Table of bulk modulus, maximum zone-centre phonon frequency without LO shift and Debye temperature for crystals of three elements

For each of 11 crystals of three elements, the table gives the bulk modulus, maximum zone-centre phonon frequency without LO shift and Debye temperature as calculated with PET-OMAD-S in UPET.

| crystal | bulk modulus (GPa) | max. phonon at Γ, no LO shift (cm⁻¹) | elastic Debye temperature (K) |
|---|---|---|---|
| CsMgBi (P4/nmm) | 16.1 | 228.8 | 137.9 |
| Ba5Ge3H (I4/mcm) | 24.5 | 705.0 | 148.9 |
| HfPdPb (half-Heusler) | 111.8 | 175.6 | 226.2 |
| Zn5TeSe4 (Imm2) | 58.7 | 225.3 | 256.2 |
| LiAg2Si (Heusler) | 88.3 | 354.7 | 290.8 |
| ScNiBi (half-Heusler) | 93.0 | 227.6 | 312.8 |
| VPt2Si3 (Pmc2_1) | 185.3 | 419.9 | 411.1 |
| TiAl6W (P4/mmm) | 124.9 | 365.4 | 457.4 |
| GaB2P3 (I-4m2) | 127.3 | 720.6 | 637.0 |
| MgGeO2 (R-3m) | 135.8 | 506.6 | 697.6 |
| YNbB4 (Pmmm) | 206.7 | 815.5 | 828.0 |

The values of bulk modulus span the interval between CsMgBi, with 16.1 GPa, and YNbB4, with 206.7 GPa. There is a general tendency for a higher bulk modulus to be accompanied by a higher Debye temperature. Compare HfPdPb with LiAg2Si: the bulk modulus is 111.8 GPa for HfPdPb and 88.3 GPa for LiAg2Si, so higher for HfPdPb, whereas the Debye temperature of HfPdPb, 226.2 K, is lower than that of LiAg2Si, 290.8 K.